**Electron affinity, band gap and surface energy relative to the bulk and H2 of films that contain tin**

The table below lists electron affinity, band gap and surface energy relative to the bulk and H2 for 9 films that contain tin, calculated with PBEsol in VASP.

| crystal | crystal structure | film | electron affinity (eV) | band gap (eV) | surface energy against bulk and H2 (J/m²) |
|---|---|---|---|---|---|
| Si3Sn(100) | Pmma | 4.0 Å, H-capped | 3.2 | 1.8 | 0.19 |
| Si5Sn(010) | Imm2 | 5.9 Å, H-capped | 3.3 | 1.0 | 0.18 |
| SiGe4Sn(010) | Imm2 | 6.2 Å, H-capped | 3.5 | 1.0 | 0.31 |
| SiGe2Sn(100) | Pmn2_1 | 10.3 Å, H-capped | 3.6 | 0.9 | 0.28 |
| Si3GeSn2(100) | I-4m2 | 8.3 Å, H-capped | 3.7 | 0.8 | 0.26 |
| GeSn(110) | zinc blende | 8.7 Å, H-capped | 3.8 | 0.7 | 0.42 |
| SiSn(10-10) | P-3m1 | 11.0 Å, H-capped | 3.8 | 0.7 | 0.29 |
| Si2Sn(010) | Imm2 | 18.4 Å, H-capped | 4.0 | 0.4 | 0.32 |
| Si7Sn(010) | Cmm2 | 4.8 Å, H-capped | 4.1 | 0.7 | 0.38 |

The largest electron affinity in the table belongs to Si7Sn(010) at 4.1 eV, the smallest to Si3Sn(100) at 3.2 eV. Band gap and electron affinity tend to move in opposite directions: where band gap is larger, electron affinity is usually smaller. An exception: Si7Sn(010) has a band gap of 0.7 eV against 0.4 eV for Si2Sn(010), so the larger value, but an electron affinity of 4.1 eV against 4.0 eV, which is larger.